**Crystals of space group R3m that contain sulfur: band gaps from calculations**

What you see in the table are the band gaps of 9 crystals of space group R3m that contain sulfur, calculated with PBEsol0 using VASP 6.6.1. Before any of this, the structures had already been relaxed with PBE. The mean atomic mass is just the formula's atomic masses averaged, so it is not an output of the calculations.

<table>
<tr><th>crystal</th><th>mean atomic mass (u)</th><th>band gap (eV)</th></tr>
<tr><td>ZnCdSeS</td><td>72.21</td><td>2.627</td></tr>
<tr><td>MgPbSeS</td><td>85.63</td><td>3.004</td></tr>
<tr><td>ZnCd2HgSe2S2</td><td>89.11</td><td>1.461</td></tr>
<tr><td>ZnHgSeS</td><td>94.25</td><td>1.181</td></tr>
<tr><td>ZnPbSeS</td><td>95.90</td><td>2.313</td></tr>
<tr><td>CdHgSeS</td><td>106.01</td><td>1.141</td></tr>
<tr><td>CdPbSeS</td><td>107.66</td><td>2.567</td></tr>
<tr><td>GeSn4Te4S</td><td>108.99</td><td>0.852</td></tr>
<tr><td>Sn4PbTe4S</td><td>122.45</td><td>0.853</td></tr>
</table>

As a rough pattern, crystals with a higher mean atomic mass tend to have a smaller band gap, though not every pair follows it. Not every pair fits. For CdPbSeS the mean atomic mass is 107.66 u and for ZnHgSeS it is 94.25 u, so CdPbSeS is ahead there. Its band gap, however, is larger: 2.567 eV for CdPbSeS, 1.181 eV for ZnHgSeS. Take CdHgSeS and CdPbSeS, with mean atomic mass values of 106.01 u and 107.66 u. Those are nearly the same, but the band gap comes out as 1.141 eV for CdHgSeS and 2.567 eV for CdPbSeS. Group the crystals into those that contain mercury, 3 of them, and the others. The mean band gap is 1.261 eV for the first group and 2.036 eV for the second. Of all the crystals here, MgPbSeS has the largest band gap, at 3.004 eV, and GeSn4Te4S has the smallest, at 0.852 eV.